This entry gives the calculated density of states near the Fermi level, net spin moment per atom and maximum atomic orbital moment for 8 crystals that contain oxygen, obtained with r2SCAN+SOC in VASP. The geometries rest on a prior relaxation with PBEsol, a different method from the one used for the values. The mean atomic mass listed here derives from the formula and needs no calculation.

| crystal | structure | DOS within 0.2 eV of the Fermi level (states/eV per atom) | mean atomic mass (u) | net moment per atom (μB) | max. orbital moment of an atom (μB) |
|---|---|---|---|---|---|
| Gd2CuO4 | I4/mmm | 0.1 | 63.15 | 1.980 | 0.01 |
| Pr2TeO2 | P-3m1 | 1.2 | 88.28 | 0.801 | 0.35 |
| VCuO2 | P6_3/mmc | 0.4 | 36.62 | 0.473 | 0.02 |
| Pr2SO2 | P-3m1 | 1.0 | 69.18 | 0.794 | 0.31 |
| CeCu2BiSe2O2 | P4mm | 0.7 | 83.27 | 0.110 | 0.34 |
| VSnO2 | R-3m | 0.4 | 50.41 | 0.473 | 0.03 |
| VPbO2 | R-3m | 0.6 | 72.53 | 0.452 | 0.03 |
| Pr2SeO2 | P-3m1 | 1.1 | 78.56 | 0.794 | 0.31 |

In most pairs of crystals, the one with the higher density of states near the Fermi level also has the larger maximum atomic orbital moment. Pr2SeO2 runs against this trend. Its density of states near the Fermi level is higher than that of CeCu2BiSe2O2 (1.1 states/eV per atom against 0.7 states/eV per atom), yet its maximum atomic orbital moment is smaller (0.31 μB against 0.34 μB). At 1.2 states/eV per atom, the density of states near the Fermi level of Pr2TeO2 is the highest in the table. The lowest density of states near the Fermi level belongs to Gd2CuO4, with 0.1 states/eV per atom.